### Ionisation energy, band gap and mean nearest-neighbour distance, films with (110) faces

Ionisation energy, band gap and mean nearest-neighbour distance of 8 films with (110) faces, from LDA calculations in GPAW 26.7.0.

| crystal | crystal structure | film | ionisation energy (eV) | band gap (eV) | mean nearest-neighbour distance (Å) |
|---|---|---|---|---|---|
| CdF2(110) | fluorite | 11.2 Å | 7.64 | 2.86 | 2.25 |
| BeSe(110) | zinc blende | 9.0 Å | 6.11 | 2.02 | 2.17 |
| AlP(110) | zinc blende | 7.7 Å | 5.92 | 1.29 | 2.32 |
| ZnSe(110) | zinc blende | 5.9 Å | 5.80 | 1.80 | 2.36 |
| CsCl(110) | CsCl type | 11.2 Å | 5.66 | 4.54 | 3.40 |
| AlAs(110) | zinc blende | 8.0 Å | 5.56 | 1.07 | 2.42 |
| Na2S(110) | antifluorite | 11.3 Å | 4.79 | 2.16 | 2.72 |
| K2Se3(110) | Cmc2_1 | 6.0 Å | 4.40 | 1.32 | 2.69 |

Ionisation energy is highest for CdF2(110) (7.64 eV) and lowest for K2Se3(110) (4.40 eV). Ionisation energy tends to fall as mean nearest-neighbour distance rises in this table. Against the trend, CsCl(110) has a larger mean nearest-neighbour distance than K2Se3(110), 3.40 Å against 2.69 Å, while its ionisation energy of 5.66 eV is higher than the 4.40 eV of K2Se3(110).